Change in volume per atom and maximum gap near the Fermi level of point defects in crystals that contain tin

For 9 point defects in crystals that contain tin, the change in volume per atom and maximum gap near the Fermi level given below were obtained from r2SCAN calculations performed in VASP.

| crystal | crystal structure | defect | change in volume (%) | max. gap near the Fermi level (eV) |
|---|---|---|---|---|
| ZnSnO3 | R3c | Si-doped, cell of 40 atoms | -3.0 | 2.0 |
| SnC | zinc blende | 6.25% N | 0.2 | 0.7 |
| Si3Ge5Sn2 | C2 | 10% C | -6.1 | 0.3 |
| NaSnN | P6_3mc | Sb-doped, cell of 24 atoms | 0.2 | 1.3 |
| YNbNi2Sn2 | R3m | Ba-doped, cell of 24 atoms | 4.1 | 0.3 |
| Si6SnC7 | R3m | 16.7% Ga | 2.5 | 0.7 |
| Si2GeSnO8 | Pm | 6.25% N | 0.9 | 1.7 |
| Si4SnC5 | I-4m2 | As-doped, cell of 50 atoms | 2.8 | 1.3 |
| MgSnB2O6 | R-3 | 25% Si | 7.6 | 2.6 |

MgSnB2O6 with 25% Si has the largest change in volume per atom in the table (7.6 %), and Si3Ge5Sn2 with 10% C the smallest change in volume per atom (-6.1 %). Sorting the crystals by maximum gap near the Fermi level does not produce any clear ordering in change in volume per atom.